**Lattice parameter c, maximum atomic spin moment, band gap and mean nearest-neighbour distance computed for crystals of space group I4/mmm that contain fluorine**

Listed below are 8 crystals of space group I4/mmm that contain fluorine together with their lattice parameter c, maximum atomic spin moment, band gap and mean nearest-neighbour distance. All values were obtained from PBEsol calculations performed in GPAW 26.7.0.

| crystal | c (Å) | max. spin moment of an atom (μB) | band gap (eV) | mean nearest-neighbour distance (Å) |
|---|---|---|---|---|
| CuF | 10.226 | 0.1 | 0.0 | 2.150 |
| K2CuF4 | 12.837 | 0.4 | 0.0 | 2.173 |
| Cs2CuF4 | 14.182 | 0.7 | 0.0 | 2.287 |
| K2CoF4 | 13.044 | 2.6 | 0.0 | 2.184 |
| Rb3CrF6 | 9.331 | 2.7 | 1.9 | 2.145 |
| Rb3MnF6 | 9.819 | 3.6 | 1.0 | 2.187 |
| Cs2MnF4 | 14.495 | 4.4 | 2.4 | 2.378 |
| K2MnF4 | 13.102 | 4.4 | 1.9 | 2.227 |

Averaged over the 3 crystals that contain copper, the maximum atomic spin moment is 0.4 μB, while the remaining crystals average 3.5 μB. A larger band gap goes, for most of the crystals, with a larger maximum atomic spin moment. The tendency does not hold for Rb3CrF6 and Rb3MnF6. Although the band gap of Rb3CrF6 is larger (1.9 eV compared with 1.0 eV), its maximum atomic spin moment, 2.7 μB, is smaller than that of Rb3MnF6, 3.6 μB.